Below, 7 crystals of four elements are compared by their band gap, density and volume per atom, each calculated with HSE06 as implemented in the unnamed code.

| crystal | band gap (eV) | density (g/cm³) | volume per atom (Å³) |
|---|---|---|---|
| Y2CdSiO6 (R-3) | 5.2 | 5.92 | 11.6 |
| Sc3Ga4InO12 (C2/m) | 4.4 | 5.38 | 11.1 |
| AlInCu2O4 (P2/m) | 2.5 | 5.86 | 11.8 |
| Mg2CdHg2Te5 (C222_1) | 1.4 | 5.75 | 34.7 |
| Al4GeSb2Se (I-42m) | 1.4 | 3.93 | 26.6 |
| Zn2Cd3Te3S2 (R3m) | 0.8 | 5.28 | 28.8 |
| CoNi2W2Si4 (P3m1) | 0.0 | 8.80 | 13.8 |

Of all entries, Mg2CdHg2Te5 shows the largest volume per atom, 34.7 Å³, and Sc3Ga4InO12 the smallest, 11.1 Å³. In this set the volume per atom and the band gap pull in opposite directions: where the volume per atom is larger, the band gap is mostly smaller. Still, there are departures from the trend, such as Mg2CdHg2Te5 and CoNi2W2Si4. Here Mg2CdHg2Te5 has the larger volume per atom, at 34.7 Å³ against 13.8 Å³, while its band gap is larger, at 1.4 eV against 0.0 eV. Splitting the table helps here: the 3 crystals that contain oxygen average 11.5 Å³ in volume per atom, the remaining ones 26.0 Å³.